The data cover 13 crystals of space group I4/mmm. For each one the table gives the elastic constant C33, Poisson's ratio and Young's modulus. We calculated them with SevenNet-l3i5, using SevenNet 0.13.0.

```
crystal	C33 (GPa)	Poisson's ratio	Young's modulus (GPa)
Al6Co	114.4	0.380	76
Ce2CuO4	200.0	0.349	114
AlPd7	222.1	0.376	133
Co2Cu	240.5	0.342	182
AlNi7	250.2	0.332	196
CoCu2	295.8	0.372	144
Ni3Os	433.1	0.360	278
HfTi2C3	510.3	0.213	415
TiTa2Mo2C5	525.1	0.316	324
HfCr2CN2	550.9	0.288	348
TiTa2Cr2C5	602.7	0.264	375
HfTa2C3	608.6	0.260	412
TiTa2V2C5	679.9	0.273	421
```

Crystals with a higher elastic constant C33 mostly have a higher Young's modulus as well. There are exceptions. Compare HfCr2CN2 and HfTi2C3. HfCr2CN2 has the higher elastic constant C33, 550.9 GPa against 510.3 GPa. But its Young's modulus is lower, 348 GPa against 415 GPa. The Young's modulus is highest for TiTa2V2C5 and lowest for Al6Co. The values are 421 GPa and 76 GPa. 6 crystals in the table contain carbon. Their mean Young's modulus is 382 GPa, against 160 GPa for the rest.